**Overview of the calculated volume per atom, minimum direct gap and formation energy of crystals of three elements**

The volume per atom, minimum direct gap and formation energy of 10 crystals of three elements are listed in the table below. All values were calculated with PBEsol in SIESTA 5.4.2.

\begin{tabular}{lrrrr}
\hline
crystal & structure & volume per atom (Å³) & minimum direct gap (eV) & formation energy (eV/atom) \\
\hline
ZnPb4Se5 & I-4m2 & 35.6 & 0.60 & -0.327 \\
Na2SeO & P31m & 19.2 & 1.09 & -1.038 \\
Zr3GeO8 & Pmmm & 12.1 & 1.10 & -3.007 \\
Al2CS & P-4m2 & 15.4 & 1.27 & -0.576 \\
MgZn3O4 & P-4m2 & 11.9 & 1.31 & -1.836 \\
TiPtGe & half-Heusler & 17.4 & 1.79 & -0.855 \\
HfSiO4 & P-3m1 & 22.5 & 4.29 & -2.860 \\
LiAlO2 & P4\_12\_12 & 10.6 & 4.61 & -2.731 \\
NaMgF3 & Cmcm & 11.2 & 6.57 & -3.333 \\
LiHF2 & R-3m & 8.5 & 8.23 & -2.445 \\
\hline
\end{tabular}

An inverse relation between volume per atom and minimum direct gap is seen: the crystals with a larger volume per atom mostly show a smaller minimum direct gap. The tendency does not hold for HfSiO4 and Zr3GeO8. With a volume per atom of 22.5 Å³, HfSiO4 exceeds Zr3GeO8 (12.1 Å³), but its minimum direct gap, 4.29 eV, is larger than that of Zr3GeO8, 1.10 eV. Values of the volume per atom range from 8.5 Å³ for LiHF2 to 35.6 Å³ for ZnPb4Se5.